### Computed band gap and density of crystals of space group R3m

Below are 8 crystals of space group R3m. Their band gap and density come from calculations with r2SCAN+rVV10, run in the unnamed code.

| crystal | band gap (eV) | density (g/cm³) |
|---|---|---|
| SiPbBi2 | 0.00 | 7.9 |
| NbTe2 | 0.00 | 7.1 |
| AlGaAsP | 1.70 | 3.9 |
| In2B3As2N3 | 0.00 | 5.9 |
| InGeSbS4 | 0.27 | 4.6 |
| SiPbAs2 | 0.16 | 5.5 |
| CuPdSi2Ge2 | 0.00 | 6.3 |
| SiPbSb2 | 0.00 | 5.6 |

On the whole, a larger band gap goes with a lower density in this table. A few crystals may not follow this. SiPbBi2 has the highest density in the table, 7.9 g/cm³. At the other end, AlGaAsP has the lowest density, 3.9 g/cm³.